Calculated values of defect formation energy and maximum shift of a host atom for 7 palladium vacancies in crystals that contain silicon are collected in the table. All calculations used PBE and were run in the unnamed code.

```
crystal       crystal structure                                                      defect  defect formation energy (eV)  max. shift of a host atom (Å)
NiPdSi2                  P2_1/m                                Pd vacancy, cell of 31 atoms                         2.185                           0.23
Pd2Pt2Si3Ge                  Pm  Pd vacancy (next to 2 Ge, 4 Pt and 4 Si), cell of 31 atoms                         1.402                           0.27
Ni3Pd2Pt3Si4                 Pm                 Pd vacancy (12-fold site), cell of 23 atoms                         1.425                           0.22
PdPtSi                    P-62m                                Pd vacancy, cell of 26 atoms                         1.167                           0.12
PdPtSiGe                 Pmc2_1                                Pd vacancy, cell of 31 atoms                         1.831                           0.28
HfPdSi                     Pnma                                Pd vacancy, cell of 23 atoms                         2.703                           0.10
NiPd2PtSi4                   Pm  Pd vacancy (next to 2 Pd, 2 Pt and 6 Si), cell of 31 atoms                         2.044                           0.25
```

Ranked by maximum shift of a host atom, the crystals show no orderly sequence in defect formation energy. The lowest defect formation energy, 1.167 eV, belongs to the Pd vacancy in PdPtSi, and the highest, 2.703 eV, to the Pd vacancy in HfPdSi. Each defect is neutral, and its energy counts atoms as exchanged with the pure elements.